Crystals that contain zinc: Debye temperature and Young's modulus

Calculations with PET-OMAD-S in UPET 0.3.1 supply the Debye temperature and Young's modulus of 9 crystals that contain zinc, which the following table sets side by side. The formula alone fixes the mean atomic mass, so this column is not a computed result.

| crystal | elastic Debye temperature (K) | mean atomic mass (u) | Young's modulus (GPa) |
|---|---|---|---|
| ZnBeS2 (I-42d) | 476.11 | 34.6 | 118.18 |
| Zn2BeSe3 (I-4m2) | 310.68 | 62.8 | 85.89 |
| MgZnCdS3 (C222_1) | 280.19 | 49.7 | 55.77 |
| ZnHgSiS4 (I-4) | 260.62 | 60.3 | 57.02 |
| ZnHgS2 (R3m) | 227.82 | 82.5 | 60.92 |
| Zn3Hg3TeS5 (P3m1) | 207.26 | 90.5 | 54.27 |
| ZnPbSeS (R3m) | 196.97 | 95.9 | 53.85 |
| MgZnTe2 (P3m1) | 193.96 | 86.2 | 41.15 |
| ZnHg3Se4 (P-43m) | 167.85 | 122.9 | 46.30 |

Where the Debye temperature is higher, the Young's modulus tends to be higher too. The trend does not hold for MgZnCdS3 and ZnHgS2. The Debye temperature of MgZnCdS3 (280.19 K) exceeds that of ZnHgS2 (227.82 K), while the Young's modulus of MgZnCdS3 (55.77 GPa) is lower than the 60.92 GPa of ZnHgS2. ZnBeS2 has the highest Debye temperature in the table, 476.11 K, while ZnHg3Se4 has the lowest, 167.85 K.